We calculate the effective electron mass, effective hole mass and minimum direct gap of 9 crystals that contain tin with PBEsol, running CP2K, and collect the results in this table. The crystal structures come from an earlier relaxation with r2SCAN. We derive the mean atomic mass from the chemical formula, not from the calculations.

```
crystal,structure,electron mass (mₑ),hole mass (mₑ),mean atomic mass (u),minimum direct gap (eV)
HfSn2Pb3O9,Cmmm,0.376,0.5,78.8,2.554
TiSnPb2O6,Fm-3m,0.272,0.5,67.7,2.463
SnSiO4,I4_1md,0.265,1.4,35.1,2.289
Sr3HfSn2O9,P4/mmm,0.259,1.3,54.9,2.262
NaYSn2O6,P4/mmm,0.215,2.0,44.5,2.229
Li2SnTeO6,R3,0.445,2.3,35.6,2.136
KYSn2O6,Amm2,0.208,1.4,46.1,2.006
Ba3HfSn2O9,P4/mmm,0.232,1.3,64.8,1.716
GeSnO4,P2_1/c,0.181,1.5,42.6,0.944
```

Li2SnTeO6 has the largest effective electron mass in the table, at 0.445 mₑ, and GeSnO4 has the smallest, at 0.181 mₑ. As a rule, though not without exceptions, the minimum direct gap is larger where the effective electron mass is larger. Li2SnTeO6 breaks the pattern relative to SnSiO4. Its effective electron mass is larger (0.445 mₑ against 0.265 mₑ), while its minimum direct gap is smaller (2.136 eV against 2.289 eV).